For 14 point defects in crystals that contain rhenium I calculated the change in volume per atom and distance to the site's neighbours with PET-OMAD-S, running the calculations in UPET. The results are in the table that follows.

| crystal | crystal structure | defect | change in volume (%) | mean distance to neighbours (Å) |
|---|---|---|---|---|
| ReMoTe2S2 | Imm2 | 25% N | −1.57 | 2.000 |
| ReMoO6 | P4mm | V-doped, cell of 32 atoms | −0.78 | 1.879 |
| ReB2 | P6_3/mmc | C-doped, cell of 24 atoms | −0.64 | 1.777 |
| HgReO3 | cubic perovskite | Ga-doped, cell of 40 atoms | −0.32 | 1.997 |
| AlRe3 | Cmcm | Ga-doped, cell of 24 atoms | 0.06 | 2.679 |
| Re | hcp | Mo-doped, cell of 36 atoms | 0.19 | 2.758 |
| HfReSi | P-62m | 16.7% Ga | 0.69 | 2.699 |
| Re3MoTe4S4 | R3m | Bi-doped, cell of 24 atoms | 0.83 | 2.851 |
| Li2IrReO6 | R3 | Ta-doped, cell of 40 atoms | 1.00 | 1.967 |
| ReW2O9 | Cmmm | Ta-doped, cell of 24 atoms | 1.17 | 1.959 |
| BaReO3 | cubic perovskite | 25% Nb | 1.34 | 2.006 |
| NbReSi | P-62m | As-doped, cell of 27 atoms | 1.36 | 2.571 |
| Re2C | P6_3/mmc | S-doped, cell of 24 atoms | 2.70 | 2.259 |
| ReO3 | ReO3 type | 25% Ta | 3.08 | 1.945 |

I find the largest distance to the site's neighbours for Bi-doped Re3MoTe4S4, 2.851 Å, and the smallest for C-doped ReB2, 1.777 Å. There is no clear tendency linking the distances to the site's neighbours and the changes in volume per atom of these crystals.

The mean distance to the site's neighbours is 1.959 Å for the 6 crystals that contain oxygen and 2.449 Å for all other crystals here. The distance to the site's neighbours of ReMoTe2S2 with 25% N (2.000 Å) is close to that of Ta-doped Li2IrReO6 (1.967 Å). Their changes in volume per atom, however, differ clearly, at −1.57 % and 1.00 %.